The table below gives the lattice parameter a and maximum zone-centre phonon frequency without LO shift for 13 crystals of the CsCl type. All numbers come from PBE calculations run in CP2K 2026.2.

```
crystal	a (Å)	max. phonon at Γ, no LO shift (cm⁻¹)
WMo	3.1719	180.08
AuW	3.2261	91.58
TiOs	3.0927	225.33
MnCd	3.3280	164.33
TiFe	2.9578	243.75
BaCd	4.3111	77.00
HfIn	3.5387	137.27
ScRu	3.2092	208.15
ZnAu	3.1856	141.19
TiW	3.1761	239.16
CsAu	4.4081	48.08
SrLi	4.2379	226.28
YAu	3.6044	96.51
```

The lattice parameter a ranges from 2.9578 Å for TiFe to 4.4081 Å for CsAu. In most cases, a larger lattice parameter a goes with a lower maximum zone-centre phonon frequency without LO shift. The trend does not hold for SrLi and ZnAu. SrLi has a lattice parameter a of 4.2379 Å, while ZnAu has 3.1856 Å. However, SrLi has a maximum zone-centre phonon frequency without LO shift of 226.28 cm⁻¹, which is higher than the 141.19 cm⁻¹ of ZnAu. The lattice parameter a of AuW (3.2261 Å) is almost equal to that of ScRu (3.2092 Å). Yet the maximum zone-centre phonon frequency without LO shift differs clearly, with 91.58 cm⁻¹ for AuW and 208.15 cm⁻¹ for ScRu.